# Elastic constant C11, elastic constant C44 and maximum zone-centre phonon frequency without LO shift of crystals of space group P4/mmm from calculation

Below are the calculated elastic constant C11, elastic constant C44 and maximum zone-centre phonon frequency without LO shift of 15 crystals of space group P4/mmm. All values come from PBEsol calculations in GPAW.

| crystal | C11 (GPa) | C44 (GPa) | max. phonon at Γ, no LO shift (cm⁻¹) |
|---|---|---|---|
| K2PtF4 | 43.67 | 11.7 | 534.69 |
| VWSi2Ge2 | 312.29 | 189.8 | 411.38 |
| BaTiSO2 | 235.63 | 55.2 | 374.03 |
| SrMgS2 | 110.33 | 30.4 | 305.33 |
| MnZn2 | 155.17 | 69.4 | 297.01 |
| CaYAsS | 132.23 | 38.6 | 255.27 |
| PtWMo2 | 400.52 | 193.3 | 234.39 |
| RbAgCl2 | 40.89 | 5.7 | 233.36 |
| LiLaAg2 | 88.21 | 26.1 | 233.04 |
| ZnPd | 247.66 | 91.8 | 215.33 |
| TaCuIr2 | 414.73 | 157.6 | 207.96 |
| NbRhIr2 | 531.17 | 245.1 | 206.73 |
| Ba3GeSe4 | 73.66 | 13.5 | 192.26 |
| GaInSe2 | 84.65 | 17.6 | 157.36 |
| CaPbBi2 | 58.04 | 19.6 | 147.77 |

Crystals with a higher elastic constant C44 mostly have a higher elastic constant C11 as well. VWSi2Ge2 and TaCuIr2 run against this tendency. The elastic constant C44 is 189.8 GPa for VWSi2Ge2 and 157.6 GPa for TaCuIr2, but the elastic constant C11 of VWSi2Ge2, 312.29 GPa, is lower than that of TaCuIr2, 414.73 GPa. Among these crystals, the elastic constant C11 is highest for NbRhIr2, at 531.17 GPa, and lowest for RbAgCl2, at 40.89 GPa.